# Calculated density of states near the Fermi level, lattice parameter c and volume per atom for crystals of the WC type

The density of states near the Fermi level, lattice parameter c and volume per atom in the following table were computed in Quantum ESPRESSO 7.5 with PW91, for 7 crystals of the WC type.

```json
[
  {"crystal": "SiC", "DOS within 0.2 eV of the Fermi level (states/eV per atom)": 0.3, "c (Å)": 2.579, "volume per atom (Å³)": 9.186},
  {"crystal": "NbN", "DOS within 0.2 eV of the Fermi level (states/eV per atom)": 0.1, "c (Å)": 2.882, "volume per atom (Å³)": 10.942},
  {"crystal": "TaN", "DOS within 0.2 eV of the Fermi level (states/eV per atom)": 0.0, "c (Å)": 2.898, "volume per atom (Å³)": 10.921},
  {"crystal": "HfN", "DOS within 0.2 eV of the Fermi level (states/eV per atom)": 0.8, "c (Å)": 2.906, "volume per atom (Å³)": 12.079},
  {"crystal": "WN", "DOS within 0.2 eV of the Fermi level (states/eV per atom)": 0.5, "c (Å)": 2.909, "volume per atom (Å³)": 10.360},
  {"crystal": "TaP", "DOS within 0.2 eV of the Fermi level (states/eV per atom)": 0.2, "c (Å)": 3.333, "volume per atom (Å³)": 15.950},
  {"crystal": "AuPt", "DOS within 0.2 eV of the Fermi level (states/eV per atom)": 0.5, "c (Å)": 4.848, "volume per atom (Å³)": 16.735}
]
```

The volume per atom ranges from 9.186 Å³ for SiC to 16.735 Å³ for AuPt. Looking down the columns, the crystals with the larger volume per atom usually also have the larger lattice parameter c. NbN and WN go against this. The volume per atom of NbN is larger (10.942 Å³ against 10.360 Å³), but its lattice parameter c is smaller than that of WN (2.882 Å against 2.909 Å).